### Work function and net spin moment per atom across films with (110) faces, calculated values

Below are the work function and net spin moment per atom for 14 films with (110) faces. All values come from r2SCAN calculations that I ran in the unnamed code. I did not relax the structures in this step. They had been relaxed with PBEsol beforehand.

```
crystal,crystal structure,film,work function (eV),net moment per atom (μB)
EuO(110),–,"9 Å, Eu at the surface",2.485,3.500
CoNiPd2(110),–,"8 Å, Co at the surface",4.762,0.925
NiCuO4(110),Imma,4.0 Å,6.812,0.167
GdS(110),rock salt,9.8 Å,3.093,3.679
FeCo(110),CsCl type,5.9 Å,4.943,2.318
LiMnPd2(110),Heusler,6.4 Å,4.219,1.155
GdCd(110),CsCl type,21.0 Å,3.503,3.954
FeNi(110),P4/mmm,3.5 Å,4.600,1.899
Ni(110),fcc,18.4 Å,4.295,0.728
MnFe2Co(110),P4mm,3.9 Å,4.467,2.826
Fe3Sn(110),Fm-3m,4.2 Å,4.549,2.081
NiPd(110),P4/mmm,3.8 Å,4.968,0.631
MnNi2Sn(110),Heusler,4.2 Å,4.410,1.252
CoPd(110),Pmmm,8.5 Å,4.909,1.139
```

Work function and net spin moment per atom broadly move in opposite directions. Most crystals with a larger work function have a smaller net spin moment per atom. Not every crystal fits. Compared with Ni(110), FeCo(110) has a larger work function (4.943 eV versus 4.295 eV) but a larger net spin moment per atom (2.318 μB versus 0.728 μB).